This data set lists the substitution energy and density of states near the Fermi level of 6 point defects in crystals that contain silicon. All values were calculated with PBE in GPAW.

| crystal | crystal structure | defect | substitution energy (eV) | DOS within 0.4 eV of the Fermi level (states/eV per atom) |
|---|---|---|---|---|
| WSi2 | I4/mmm | Mo-doped, −2.4% biaxial strain in the (001) plane, cell of 27 atoms | −0.511 | 0.15 |
| Ti3SiC2 | P6_3/mmc | Ge-doped, cell of 48 atoms | −0.086 | 0.31 |
| Co3NiSi8 | Pmmm | Ga-doped, cell of 24 atoms | 0.607 | 0.31 |
| WSiC2 | P3m1 | B-doped, cell of 32 atoms | 1.737 | 0.36 |
| Co3NiSi4 | R3 | Au-doped, cell of 32 atoms | 2.855 | 0.38 |
| TiSi | Pnma | In-doped, cell of 32 atoms | 2.237 | 0.46 |

Of the crystals listed, Mo-doped WSi2 has the lowest density of states near the Fermi level (0.15 states/eV per atom) and In-doped TiSi the highest (0.46 states/eV per atom). On the whole, density of states near the Fermi level and substitution energy rise together: where the density of states near the Fermi level is higher, the substitution energy tends to be higher as well. In-doped TiSi and Au-doped Co3NiSi4 go against this tendency. The density of states near the Fermi level of In-doped TiSi is higher (0.46 states/eV per atom compared with 0.38 states/eV per atom), but its substitution energy, at 2.237 eV, is lower than the 2.855 eV of Au-doped Co3NiSi4.

The pure elements serve as the source and sink of exchanged atoms, and all defects are neutral.